**The band gaps of crystals of space group P6_3/mmc from calculation**

The following table reports calculated values of the band gaps for 8 crystals of space group P6_3/mmc, obtained at the WC level in GPAW. Structural relaxation preceded the calculations and was performed with PBE. Only the mean atomic mass is independent of the calculations, being determined by the formula alone.

```
crystal	band gap (eV)	mean atomic mass (u)
InNiCu	0.000	79
InCoNi	0.000	77
KBiO2	0.000	70
NbCo3	0.000	67
NaBiO2	0.320	66
LiBiO2	0.562	62
Si	0.345	28
C	3.178	12
```

Replacing one element by the next heavier member of its group, as in LiBiO2 0.562 eV, NaBiO2 0.320 eV, KBiO2 0.000 eV, lowers the band gap each time. The data suggest that the band gap is generally smaller in crystals whose mean atomic mass is higher. One pair that goes against it is LiBiO2 and Si. Although LiBiO2 has the higher mean atomic mass, 62 u compared with 28 u, its band gap of 0.562 eV is larger than the 0.345 eV of Si.